The density of states near the Fermi level and volume per atom of crystals that contain tin from calculation

The density of states near the Fermi level and volume per atom reported here for 15 crystals that contain tin are calculated values. I obtained them with PBE, as implemented in Quantum ESPRESSO, and list them in the table. I obtained the mean atomic mass from the chemical formula alone, not from the calculations.

```
crystal            DOS within 0.2 eV of the Fermi level (states/eV per atom)  mean atomic mass (u)  volume per atom (Å³)
Sn3Se2 (P2_1/m)                                                        0.223                102.81                  29.4
Si3Sn2 (Imm2)                                                          0.076                 64.33                  26.2
Ag2Sn3 (P-3m1)                                                         0.449                114.37                  25.3
CuPdSn8 (C222)                                                         0.423                111.96                  24.7
In2AgSn (P4/mmm)                                                       0.441                114.05                  24.5
LiZnSn2 (P-3m1)                                                        0.350                 77.44                  22.7
Si3Ge4Sn2C (R3m)                                                       0.095                 62.42                  22.3
MnCu2SnS4 (I-42m)                                                      0.121                 53.62                  20.7
Cu2SnSb (P-6m2)                                                        0.403                 91.89                  19.7
AuPdSn (I4/mmm)                                                        0.465                140.70                  19.5
Li2Sn (P6_3/mmc)                                                       0.301                 44.20                  18.8
Ni3Au2Sn2 (C2/m)                                                       0.675                115.35                  17.5
CuRh2Sn (Heusler)                                                      0.403                 97.02                  15.0
Ba2NbSnO6 (Pmm2)                                                       0.111                 58.23                  15.0
Ni2CuSn (Cmcm)                                                         0.557                 74.91                  13.4
```

Of the crystals in the table, Ni3Au2Sn2 has the highest density of states near the Fermi level, 0.675 states/eV per atom, and Si3Sn2 has the lowest, 0.076 states/eV per atom. Crystals with a higher density of states near the Fermi level tend to have a higher mean atomic mass as well, although the trend is not strict.

This does not hold for Li2Sn and Si3Sn2. Although Li2Sn has the higher density of states near the Fermi level (0.301 states/eV per atom against 0.076 states/eV per atom), its mean atomic mass (44.20 u) is lower than that of Si3Sn2 (64.33 u). A further exception is found for Ni2CuSn and Sn3Se2: Ni2CuSn has the higher density of states near the Fermi level (0.557 states/eV per atom against 0.223 states/eV per atom), yet its mean atomic mass of 74.91 u is lower than the 102.81 u of Sn3Se2.